The table lists the defect formation energy, outward shift of the neighbours and maximum shift of a host atom of 6 zinc vacancies, calculated with PBE in VASP 6.6.1.

| crystal | crystal structure | defect | defect formation energy (eV) | mean outward shift of neighbours (Å) | max. shift of a host atom (Å) |
|---|---|---|---|---|---|
| MgZn3Cd2O6 | P3m1 | Zn vacancy (site 3 of 3), cell of 35 atoms | 5.2 | 0.52 | 0.643 |
| Zn5CdO6 | Pmm2 | Zn vacancy (site 2 of 3), cell of 23 atoms | 5.3 | 0.20 | 0.255 |
| MgZn2Cd3S6 | P3m1 | Zn vacancy (site 2 of 2), cell of 35 atoms | 4.0 | 0.12 | 0.240 |
| Zn4CdSeS4 | Imm2 | Zn vacancy (site 4 of 4), cell of 29 atoms | 4.0 | 0.01 | 0.128 |
| ZnSiN2 | P3m1 | Zn vacancy, cell of 35 atoms | 3.1 | 0.00 | 0.090 |
| LiZn2Ru | Heusler | Zn vacancy, cell of 31 atoms | 2.1 | −0.09 | 0.150 |

Of all entries, the Zn vacancy in MgZn3Cd2O6 has the largest outward shift of the neighbours, at 0.52 Å, and the Zn vacancy in LiZn2Ru the smallest, at −0.09 Å. Crystals with a higher defect formation energy tend to have a larger outward shift of the neighbours as well. Compare the Zn vacancy in Zn5CdO6 and the Zn vacancy in MgZn3Cd2O6: the Zn vacancy in Zn5CdO6 has the higher defect formation energy, 5.3 eV against 5.2 eV, yet its outward shift of the neighbours of 0.20 Å is smaller than the 0.52 Å found for the Zn vacancy in MgZn3Cd2O6. For the defect energies, atoms are exchanged with the pure elements, and every defect is neutral.